Calculated maximum atomic spin moments of crystals of four elements

This table collects calculated maximum atomic spin moments for 6 crystals of four elements. The calculations were carried out in VASP 6.6.1 with BEEF-vdW. Before these calculations, the structures were relaxed using a different method, r2SCAN. Unlike the other columns, the mean atomic mass comes straight from the formula rather than from the calculations.

```
crystal,max. spin moment of an atom (μB),mean atomic mass (u)
Fe3Ni7PdPt (Pmmm),2.98,73.3
FeCu3Se2S2 (Cmm2),2.63,58.6
MnCu3Se2S2 (Cmm2),2.28,58.5
BaSrCo4O6 (C2/m),1.39,46.4
Sr4TiRuO8 (Cmmm),1.37,44.8
La2CoCuO6 (R-3),0.79,49.6
```

Broadly speaking, the maximum atomic spin moment and the mean atomic mass rise together, though there are some exceptions. BaSrCo4O6 and La2CoCuO6 are a case where the tendency fails, since BaSrCo4O6 has the larger maximum atomic spin moment (1.39 μB compared with 0.79 μB) but a mean atomic mass that is lower (46.4 u compared with 49.6 u). Fe3Ni7PdPt comes out with the largest maximum atomic spin moment in the table, 2.98 μB, whilst La2CoCuO6 has the smallest maximum atomic spin moment, 0.79 μB.